In UPET, with PET-OMat-S, the mean nearest-neighbour distance, maximum zone-centre phonon frequency without LO shift and minimum optical phonon frequency were calculated for 10 crystals that contain niobium, and the table reports the results. Unlike the other columns, the mean atomic mass comes from the formula rather than from the calculations.

| crystal | structure | mean nearest-neighbour distance (Å) | mean atomic mass (u) | max. phonon at Γ, no LO shift (cm⁻¹) | min. optical phonon at Γ (cm⁻¹) |
|---|---|---|---|---|---|
| NbMnC2 | Amm2 | 1.90 | 42.97 | 791.04 | 32.66 |
| ScNb2GaO8 | C222 | 1.98 | 35.71 | 881.77 | -90.79 |
| NbVO4 | I4_1md | 1.99 | 34.64 | 785.22 | 70.82 |
| Ca2NbFeO6 | Amm2 | 2.04 | 32.49 | 752.14 | -38.85 |
| TiNbCrN3 | Imm2 | 2.08 | 39.13 | 575.41 | -132.37 |
| LuNbO4 | P-4m2 | 2.08 | 55.31 | 635.64 | -168.60 |
| Ta3Nb2VN6 | Pm | 2.18 | 71.97 | 646.65 | 148.68 |
| Nb3VP4 | Pmm2 | 2.49 | 56.69 | 410.64 | 149.27 |
| TiNbAl6 | P4/mmm | 2.72 | 37.83 | 350.35 | 146.70 |
| Nb2W | P-3m1 | 2.83 | 123.22 | 205.84 | 133.02 |

Taken over the whole table, a smaller mean nearest-neighbour distance is mostly found together with a higher maximum zone-centre phonon frequency without LO shift. The tendency does not hold for Ta3Nb2VN6 and TiNbCrN3. Of the two, Ta3Nb2VN6 has the higher maximum zone-centre phonon frequency without LO shift (646.65 cm⁻¹ against 575.41 cm⁻¹), while its mean nearest-neighbour distance is larger: 2.18 Å against 2.08 Å. The largest mean nearest-neighbour distance in the table belongs to Nb2W (2.83 Å), the smallest to NbMnC2 (1.90 Å). Phonon frequencies below zero in the table are imaginary frequencies written with a minus sign. They show that the structure, as given, is not stable.